**Crystals that contain caesium: computed bulk modulus, Debye temperature, shear modulus and mean nearest-neighbour distance**

The following table holds the bulk modulus, Debye temperature, shear modulus and mean nearest-neighbour distance of 19 crystals that contain caesium. All values come from calculations with PET-OMAD-S in UPET. These calculations do not show whether all of these crystals can be made, and some of them exist only on paper.

| crystal | bulk modulus (GPa) | elastic Debye temperature (K) | shear modulus (GPa) | mean nearest-neighbour distance (Å) |
|---|---|---|---|---|
| Cs4SnTe4 (P-43m) | 9.4 | 94 | 4.7 | 3.188 |
| CsRbI2 (P4/mmm) | 10.1 | 96 | 4.4 | 3.739 |
| Cs2RbCl3 (P-3m1) | 18.4 | 168 | 10.2 | 3.440 |
| Cs2BrCl (Heusler) | 16.5 | 142 | 8.8 | 3.600 |
| Cs3TaO8 (I-42m) | 30.0 | 182 | 11.1 | 1.895 |
| CsPbBr2Cl (P4/mmm) | 21.9 | 128 | 7.7 | 3.109 |
| CsRb3H4 (Pm-3m) | 8.4 | 178 | 8.0 | 3.017 |
| Cs4SnPbCl12 (P4/mmm) | 9.8 | 133 | 6.1 | 2.759 |
| Cs2InAgBr3Cl3 (Cmmm) | 22.7 | 162 | 10.5 | 2.790 |
| CsBi2 (cubic Laves) | 29.8 | 129 | 13.8 | 3.596 |
| Cs2Au2Br3Cl3 (Fmm2) | 14.7 | 117 | 6.5 | 2.658 |
| Cs2Cu2Br3Cl3 (Fmm2) | 15.9 | 156 | 9.1 | 2.529 |
| CsCl (CsCl type) | 18.0 | 163 | 10.5 | 3.519 |
| Cs2InAgCl6 (Fm-3m) | 31.8 | 188 | 12.2 | 2.773 |
| CsK3I4 (Pm-3m) | 11.9 | 112 | 5.0 | 3.609 |
| CsKS2 (P-62m) | 17.8 | 184 | 9.3 | 2.696 |
| CsBr (CsCl type) | 15.4 | 137 | 9.1 | 3.670 |
| CsRbF2 (P4/mmm) | 26.3 | 195 | 12.7 | 2.894 |
| CsI (CsCl type) | 12.1 | 121 | 8.1 | 3.899 |

In most cases a higher shear modulus comes with a higher Debye temperature. A case that does not fit is the comparison of CsBi2 (shear modulus 13.8 GPa, Debye temperature 129 K) with CsRb3H4 (shear modulus 8.0 GPa, Debye temperature 178 K), where the higher shear modulus is accompanied by a lower Debye temperature.